The table summarizes the outward shift of the neighbours, maximum shift of a host atom and defect formation energy computed for 10 point defects in crystals that contain antimony, using the r2SCAN method as implemented in the unnamed plane-wave code.

```
crystal     crystal structure                                                                         defect  mean outward shift of neighbours (Å)  max. shift of a host atom (Å)  defect formation energy (eV)
In7SbAs6                I-4m2                              As-on-In antisite (site 4 of 4), cell of 28 atoms                                -0.021                           0.06                         1.762
Al4SbAs2P               P-42m                                             As-on-P antisite, cell of 64 atoms                                 0.064                           0.06                         0.123
AlIn5Sb6                 Pmm2                              Al-on-In antisite (site 2 of 3), cell of 24 atoms                                -0.123                           0.13                         0.005
PtSbAs                  P2_13                                            Pt-on-As antisite, cell of 48 atoms                                 0.044                           0.14                         1.757
In3Sb2As                 Imm2  As-on-Sb antisite, +2.25% biaxial strain in the (001) plane, cell of 30 atoms                                -0.139                           0.15                        -0.165
In4SbAs2P                P3m1                                            As-on-Sb antisite, cell of 32 atoms                                -0.120                           0.16                        -0.464
SrCuSb               P6_3/mmc                                            Sr-on-Sb antisite, cell of 24 atoms                                 0.249                           0.25                         5.479
La2CdNiSb4              P-4m2                                            Ni-on-Cd antisite, cell of 32 atoms                                -0.113                           0.28                         0.033
Al4GaSb5                 Imm2                              Sb-on-Al antisite (site 2 of 2), cell of 50 atoms                                 0.273                           0.29                         2.019
Cu3SbSe4                I-42m                              Sb-on-Cu antisite (site 1 of 2), cell of 32 atoms                                 0.353                           0.38                         2.091
```

- As a general tendency, crystals whose defect formation energy is higher also have a larger outward shift of the neighbours.
- An exception is provided by the As-on-In antisite in In7SbAs6 and the As-on-P antisite in Al4SbAs2P: the As-on-In antisite in In7SbAs6 has the higher defect formation energy (1.762 eV against 0.123 eV), yet its outward shift of the neighbours is smaller (-0.021 Å against 0.064 Å).
- Averaged over the 4 crystals that contain indium, the outward shift of the neighbours amounts to -0.101 Å. The average over the rest of the table is 0.145 Å.

The defects considered are neutral, and the pure elements serve as reference for the exchanged atoms in their energies.